# Table of substitution energy, change in volume per atom and distance to the site's neighbours for point defects in crystals that contain gallium

This table gives 12 point defects in crystals that contain gallium with their substitution energy, change in volume per atom and distance to the site's neighbours, calculated in UPET with PET-OMAD-S.

| crystal | crystal structure | defect | substitution energy (eV) | change in volume (%) | mean distance to neighbours (Å) |
|---|---|---|---|---|---|
| GaCuSn2O6 | R3 | Pb-doped, cell of 40 atoms | 2.442 | 3.778 | 2.4143 |
| AlGa3P4 | Amm2 | Ge-doped, cell of 32 atoms | 1.469 | 0.897 | 2.3953 |
| GaNiPdAs | Pmn2_1 | Ag-doped, cell of 32 atoms | 1.431 | 0.784 | 2.7062 |
| Ga2BP3 | Pm | In-doped, cell of 24 atoms | 1.167 | 2.454 | 2.4302 |
| GaInAs2 | R3m | Pb-doped, cell of 28 atoms | 1.139 | 2.585 | 2.7701 |
| Al4Ga4Sb5As3 | Cm | Sn-doped, cell of 32 atoms | 0.492 | 1.503 | 2.7495 |
| Al2GaAs2P | Cm | Te-doped, cell of 36 atoms | 0.484 | 1.932 | 2.6647 |
| Nb2GaC | P6_3/mmc | Al-doped, cell of 32 atoms | 0.160 | 0.145 | 2.9702 |
| GaIn3N4 | P3m1 | Mg-doped, cell of 32 atoms | 0.031 | 0.748 | 2.1301 |
| GaInN2 | P-4m2 | Sn-doped, −0.5% biaxial strain in the (001) plane, cell of 32 atoms | -0.034 | -0.132 | 2.0782 |
| Ga5BiAs4 | Imm2 | P-doped, cell of 30 atoms | -0.111 | -0.891 | 2.3854 |
| Ga3Sb2As | P3m1 | Te-doped, cell of 24 atoms | -0.226 | 0.603 | 2.7127 |

Substitution energy tends to be higher where change in volume per atom is larger. Pb-doped GaInAs2 and Ge-doped AlGa3P4 go against this: Pb-doped GaInAs2 has the larger change in volume per atom (2.585 % against 0.897 %) but the lower substitution energy (1.139 eV against 1.469 eV).

The defects are neutral. Their energies are for atoms exchanged with the pure elements.